Here are 10 crystals of space group I-4m2. For each I give the formation energy and volume per atom as I calculated them at the MACE-MPA-0 level with MACE 0.3.16.

| crystal | formation energy (eV/atom) | volume per atom (Å³) |
|---|---|---|
| GeBiSbTe4 | -0.08 | 32.885 |
| GaIn2AsP2 | -0.27 | 25.575 |
| Ga2AgAsSe2 | -0.40 | 25.258 |
| SrTaNiAs2 | -0.65 | 21.332 |
| LaGa2FePt | -0.60 | 19.130 |
| YGa3Pt | -0.71 | 18.327 |
| Ti3NiPt2Ge3 | -0.77 | 17.164 |
| NbInO4 | -2.27 | 14.581 |
| ScNbSi2O8 | -2.99 | 10.836 |
| WMoB2 | -0.45 | 10.469 |

The spread in formation energy is set by GeBiSbTe4, at -0.08 eV/atom, and ScNbSi2O8, at -2.99 eV/atom. There is a loose tendency for crystals with a higher formation energy to have a larger volume per atom too. WMoB2 and YGa3Pt don't fit the trend. Although WMoB2 has the higher formation energy (-0.45 eV/atom versus -0.71 eV/atom), its volume per atom is smaller: 10.469 Å³ against 18.327 Å³.